# The effective hole mass and band gap of crystals with the rock-salt structure

Here are 8 crystals with the rock-salt structure, each with its effective hole mass and band gap as calculated using PBEsol in FLEUR. Each structure had first been relaxed with r2SCAN, a separate method from that used for the calculations themselves.

\begin{tabular}{lrr}
\hline
crystal & hole mass (mₑ) & band gap (eV) \\
\hline
CsF & 1.929 & 5.29 \\
NaCl & 1.239 & 5.04 \\
RbI & 1.135 & 3.71 \\
KI & 1.036 & 3.79 \\
SrO & 0.825 & 3.21 \\
AgCl & 0.678 & 0.73 \\
CaSe & 0.383 & 1.97 \\
MgSe & 0.340 & 1.76 \\
\hline
\end{tabular}

CsF has the largest band gap in the table, 5.29 eV, and AgCl the smallest band gap, 0.73 eV. As a loose trend, the effective hole mass is larger in those crystals whose band gap is larger. The trend is not without exceptions. The band gap of KI is larger than that of RbI, 3.79 eV compared with 3.71 eV, but the effective hole mass of KI is smaller: 1.036 mₑ against 1.135 mₑ.